Using PET-OMat-S in UPET, we computed the shear modulus and density of 16 crystals of space group P-6m2 that contain phosphorus. The table summarizes these results.

\begin{tabular}{lrr}
\hline
crystal & shear modulus (GPa) & density (g/cm³) \\
\hline
Na6BiP & 9.8 & 2.82 \\
Rb6AsP & 3.9 & 2.94 \\
Cs2ZrPCl & 7.3 & 3.46 \\
RbBa2PCl2 & 9.9 & 3.47 \\
Cs2SnPCl & 4.2 & 3.47 \\
RbTiPBr2 & 9.9 & 3.54 \\
MgVAsP & 38.7 & 4.42 \\
Mn2PI & 14.6 & 5.76 \\
Cr2AsP & 53.4 & 5.80 \\
AlCo6P4 & 78.3 & 6.79 \\
Co2PI & 21.3 & 7.19 \\
ScTaSbP & 42.9 & 7.88 \\
TaNb2P3 & 118.7 & 7.89 \\
WP2 & 63.8 & 8.09 \\
Ta2Nb3P5 & 119.3 & 8.20 \\
Co2BiP & 13.1 & 9.53 \\
\hline
\end{tabular}

- In most cases, the crystals with a higher shear modulus also have a higher density.
- Compare AlCo6P4 with Co2BiP. The shear modulus is higher for AlCo6P4 (78.3 GPa against 13.1 GPa). The density is lower for AlCo6P4 (6.79 g/cm³ against 9.53 g/cm³).
- The 3 crystals that contain rubidium have a mean density of 3.32 g/cm³. The remaining crystals average 6.25 g/cm³.